# The substitution energy, change in volume per atom and distance to the site's neighbours of point defects in crystals that contain gallium

Here we collect calculated values of the substitution energy, change in volume per atom and distance to the site's neighbours for 8 point defects in crystals that contain gallium. Every value comes from PBE+D3(BJ) calculations run in VASP.

| crystal | crystal structure | defect | substitution energy (eV) | change in volume (%) | mean distance to neighbours (Å) |
|---|---|---|---|---|---|
| GaInTeSe | P-6m2 | As-doped, cell of 32 atoms | 0.79 | -1.794 | 2.450 |
| Ga2TeSe | P-6m2 | P-doped, cell of 32 atoms | 0.72 | -2.665 | 2.328 |
| Ga3InSe2S2 | P3m1 | I-doped, cell of 32 atoms | 1.40 | 2.563 | 2.963 |
| Al2GaB3P3N3 | P-62m | Si-doped, cell of 36 atoms | -0.18 | -3.694 | 1.702 |
| Ga4Te2SeS | P3m1 | Si-doped, cell of 32 atoms | 1.24 | -0.405 | 2.543 |
| Ga4TeSe2S | P3m1 | Bi-doped, cell of 32 atoms | 1.07 | -0.280 | 2.727 |
| GaInTe2 | P-6m2 | Cl-doped, cell of 32 atoms | 0.04 | 0.071 | 2.669 |
| GaInSeS | P3m1 | Ge-doped, cell of 32 atoms | 1.49 | 0.819 | 2.495 |

The substitution energy ranges from -0.18 eV for Si-doped Al2GaB3P3N3 up to 1.49 eV for Ge-doped GaInSeS. The substitution energy and the change in volume per atom tend to rise together: a higher substitution energy mostly goes with a larger change in volume per atom.

Compare As-doped GaInTeSe with Cl-doped GaInTe2. The substitution energy is 0.79 eV for As-doped GaInTeSe and 0.04 eV for Cl-doped GaInTe2, so As-doped GaInTeSe has the higher substitution energy, but its change in volume per atom is smaller: -1.794 % against 0.071 %. The 4 crystals that contain sulfur have a mean substitution energy of 1.30 eV, the others a mean of 0.34 eV. The defects are neutral, and their energies refer to atoms exchanged with the pure elements.